## Calculated Grüneisen parameter and lattice parameter a for crystals of the Cu3Au type that contain platinum

Below are Grüneisen parameter and lattice parameter a of 9 crystals of the Cu3Au type that contain platinum. We calculated them with VASP at the PBEsol level.

```
crystal  Grüneisen parameter at 300 K  a (Å)
Au3Pt                             2.9  4.039
Ag3Pt                             2.4  4.007
Pt3Sn                             3.2  4.006
AuPt3                             2.6  3.955
Pt3Ir                             2.6  3.895
ZnPt3                             2.6  3.875
PtRh3                             2.3  3.813
PtRu3                             2.5  3.798
Cu3Pt                             2.1  3.669
```

Pt3Sn has the largest Grüneisen parameter here (3.2). Cu3Pt has the smallest (2.1). A larger lattice parameter a mostly goes with a larger Grüneisen parameter here.

Compare Ag3Pt (lattice parameter a 4.007 Å, Grüneisen parameter 2.4) with Pt3Ir (lattice parameter a 3.895 Å, Grüneisen parameter 2.6). Here the crystal with the larger lattice parameter a has the smaller Grüneisen parameter. Compare Ag3Pt and Pt3Sn. The lattice parameter a is almost equal (4.007 Å and 4.006 Å). The Grüneisen parameter is clearly different (2.4 and 3.2).